**A survey of change in volume per atom and distance to the site's neighbours in point defects in crystals that contain tellurium**

For 9 point defects in crystals that contain tellurium we collect here the change in volume per atom and distance to the site's neighbours, obtained from calculations with r2SCAN in VASP 6.6.1.

| crystal | crystal structure | defect | change in volume (%) | mean distance to neighbours (Å) |
|---|---|---|---|---|
| K2Te | antifluorite | Sb-doped, cell of 24 atoms | 0.919 | 3.60 |
| Ag2Te | P2_1/c | 12.5% Pb | 6.966 | 3.23 |
| NaAuTe | P6_3/mmc | Pb-doped, cell of 24 atoms | 2.922 | 3.10 |
| ReMoTe2S2 | Imm2 | 25% Bi | 1.862 | 2.98 |
| ZnCd2TeSe2 | P3m1 | 25% Bi | 3.852 | 2.91 |
| Li3TlTe3 | Pm-3m | Sn-doped, cell of 28 atoms | -0.568 | 2.91 |
| ZnHg2Te3 | Imm2 | 6.67% Bi | 0.164 | 2.74 |
| Hg5TeS4 | I-4m2 | 12.5% As | 0.833 | 2.56 |
| Ni3TeO6 | R3 | Nb-doped, cell of 40 atoms | -0.593 | 2.00 |

On the whole, the change in volume per atom is larger in crystals whose distance to the site's neighbours is larger, although not in every case. Compare Sb-doped K2Te with ZnCd2TeSe2 with 25% Bi. Although Sb-doped K2Te has the larger distance to the site's neighbours (3.60 Å versus 2.91 Å), its change in volume per atom of 0.919 % is smaller than that of ZnCd2TeSe2 with 25% Bi, which is 3.852 %. Another case is Sn-doped Li3TlTe3 compared with Hg5TeS4 with 12.5% As. Although Sn-doped Li3TlTe3 has a larger distance to the site's neighbours (2.91 Å versus 2.56 Å), its change in volume per atom (-0.568 %) is smaller than that of Hg5TeS4 with 12.5% As (0.833 %). Of the crystals in the table, Ag2Te with 12.5% Pb has the largest change in volume per atom, at 6.966 %, and Nb-doped Ni3TeO6 the smallest, at -0.593 %.